# Crystals that contain arsenic: minimum optical phonon frequency, shear modulus and maximum zone-centre phonon frequency without LO shift

The table below gives the minimum optical phonon frequency, shear modulus and maximum zone-centre phonon frequency without LO shift of 10 crystals that contain arsenic, which I calculated with MACE-MPA-0 in MACE 0.3.16. The mean atomic mass is not a calculated result but follows directly from the formula.

| crystal | structure | min. optical phonon at Γ (cm⁻¹) | shear modulus (GPa) | max. phonon at Γ, no LO shift (cm⁻¹) | mean atomic mass (u) |
|---|---|---|---|---|---|
| VMoAs2 | P-3m1 | 181 | 111.78 | 272.9 | 74 |
| TaNbAsP | P3m1 | 117 | 107.33 | 263.4 | 95 |
| Ni2SbAs | P-6m2 | 117 | 49.33 | 260.4 | 79 |
| Al6As3P2N | P31m | 98 | 33.66 | 530.5 | 39 |
| AlGa2AsP2 | I-4m2 | 83 | 41.58 | 410.6 | 51 |
| Co3Ni3As4P2 | Cm | 78 | 63.46 | 364.3 | 60 |
| Sr3BAsO3 | P6_3/mmc | 63 | 39.71 | 1193.1 | 50 |
| Zr5Bi3As | P6_3/mcm | 61 | 63.41 | 222.2 | 129 |
| Cu4AsP | P4mm | 48 | 25.56 | 271.2 | 60 |
| Al2Ga6SbAs7 | P3m1 | 26 | 30.72 | 329.8 | 70 |

As a rule, a higher mean atomic mass goes with a lower maximum zone-centre phonon frequency without LO shift here, with some exceptions. The tendency does not hold for Al2Ga6SbAs7 and Cu4AsP. Although Al2Ga6SbAs7 has the higher mean atomic mass, 70 u compared with 60 u, its maximum zone-centre phonon frequency without LO shift of 329.8 cm⁻¹ is higher than the 271.2 cm⁻¹ of Cu4AsP. At the top end of maximum zone-centre phonon frequency without LO shift is Sr3BAsO3 with 1193.1 cm⁻¹. At the bottom end is Zr5Bi3As with 222.2 cm⁻¹.